### Computed lattice parameter a and formation energy of crystals of space group P4/mcc

I calculated lattice parameter a and formation energy for 10 crystals of space group P4/mcc with PET-OMat-S, using UPET 0.3.1. The results are collected in the table below.

| crystal | a (Å) | formation energy (eV/atom) |
|---|---|---|
| Mn4BC | 4.89 | −0.176 |
| CoW4P | 5.91 | −0.040 |
| Ti4NiP | 6.02 | −0.627 |
| Ta4CoP | 6.09 | −0.484 |
| Nb4CoP | 6.13 | −0.447 |
| Hf4CoP | 6.38 | −0.608 |
| Hf4NiP | 6.44 | −0.625 |
| SbTe4 | 6.53 | 0.045 |
| NbTe4 | 6.66 | −0.331 |
| TaTe4 | 6.74 | −0.273 |

The lattice parameter a and the formation energy do not appear to be related in any clear way here. The largest lattice parameter a in the table belongs to TaTe4 (6.74 Å), the smallest to Mn4BC (4.89 Å).